# Table of Poisson's ratio and Debye temperature for crystals of space group C2/m that contain carbon

Calculated values of the Poisson's ratio and Debye temperature for 13 crystals of space group C2/m that contain carbon are collected in the table. The calculations used PET-OMat-S in UPET.

| crystal | Poisson's ratio | elastic Debye temperature (K) |
|---|---|---|
| Zn2CdC3N6 | 0.363 | 381.9 |
| Ta6CN2 | 0.320 | 363.1 |
| TiNb4CN4 | 0.291 | 624.0 |
| La4C2N5 | 0.274 | 442.4 |
| Ta3NbC4 | 0.262 | 550.1 |
| Ta5MoC6 | 0.257 | 548.5 |
| Hf2TaW2C5 | 0.245 | 515.6 |
| Hf3CN2 | 0.236 | 498.9 |
| Zr3CN2 | 0.236 | 661.1 |
| TaV2CrC4 | 0.232 | 690.3 |
| Hf2TiMoC4 | 0.219 | 620.9 |
| Ti3CN2 | 0.216 | 901.7 |
| ZrHf2MoC4 | 0.214 | 597.7 |

For the Poisson's ratio, the extremes are Zn2CdC3N6 at 0.363 and ZrHf2MoC4 at 0.214. On the whole, the Poisson's ratio is lower where the Debye temperature is higher. The tendency does not hold for TiNb4CN4 and Hf3CN2: TiNb4CN4 has the higher Debye temperature, 624.0 K against 498.9 K, but a higher Poisson's ratio, 0.291 against 0.236.